Calculated maximum gap near the Fermi level and maximum atomic spin moment for point defects in crystals that contain oxygen

The table lists maximum gap near the Fermi level and maximum atomic spin moment for 11 point defects in crystals that contain oxygen, calculated with LDA in GPAW. Atomic positions and cell parameters were taken from a preceding r2SCAN relaxation.

\begin{tabular}{lrrrr}
\hline
crystal & crystal structure & defect & max. gap near the Fermi level (eV) & max. spin moment of an atom (μB) \\
\hline
Li2TaSbO6 & R3 & Mo-doped, cell of 40 atoms & 2.379 & 0.642 \\
Al2O3 & R-3c & Au-doped, cell of 40 atoms & 3.055 & 0.869 \\
In2CdO4 & spinel & Cd vacancy, cell of 27 atoms & 0.930 & 0.272 \\
Sr2ZrTiO6 & I4/m & 16.7\% N & 1.488 & 0.255 \\
BSbO4 & I-4 & B vacancy, cell of 23 atoms & 1.111 & 0.366 \\
LiIO3 & P6\_3 & Sn-doped, cell of 30 atoms & 2.502 & 0.122 \\
SiO2 & P4\_12\_12 & 12.5\% Sb & 3.378 & 0.192 \\
Ta2O5 & C2/c & 10\% N & 2.132 & 0.249 \\
CdHClO & P6\_3mc & P-doped, cell of 32 atoms & 1.293 & 0.211 \\
MgZrTiO5 & Amm2 & 10\% N & 1.663 & 0.257 \\
SnSiO4 & Cmmm & Si vacancy, cell of 23 atoms & 2.314 & 0.357 \\
\hline
\end{tabular}

Maximum gap near the Fermi level ranges from 0.930 eV for the Cd vacancy in In2CdO4 to 3.378 eV for SiO2 with 12.5% Sb. In this set of crystals, maximum atomic spin moment shows no clear dependence on maximum gap near the Fermi level.